Values of band gap, ionisation energy and electron affinity for films that contain indium

For 9 films that contain indium, the table gives the band gap, ionisation energy and electron affinity as calculated with WC in GPAW. All structures used here had previously been relaxed with r2SCAN.

```
crystal          crystal structure    film  band gap (eV)  ionisation energy (eV)  electron affinity (eV)
Al4InSb4P(100)                 I-4   9.6 Å          0.520                   4.777                   4.257
GaIn2P3(010)                  Imm2  12.1 Å          1.103                   5.026                   3.922
AlInAsP(100)                Pmn2_1   4.1 Å          1.844                   5.616                   3.772
In2AgAsSe2(100)              I-4m2   4.3 Å          0.281                   4.604                   4.323
GaInP2(11-20)                 P3m1  10.0 Å          1.383                   5.309                   3.926
Ga2In3As5(100)                Imm2   6.3 Å          0.499                   4.969                   4.470
AgInTe2(110)                 I-42d   9.1 Å          1.056                   5.199                   4.143
Al3InN4(010)                    Cm   8.0 Å          1.577                   5.413                   3.836
InAlSb2(11-20)                P3m1   4.5 Å          1.473                   5.234                   3.761
```

On the whole, the ionisation energy rises with the band gap, though not in every case. An exception is Al4InSb4P(100): its band gap is larger than that of Ga2In3As5(100) (0.520 eV against 0.499 eV), yet its ionisation energy is lower (4.777 eV against 4.969 eV).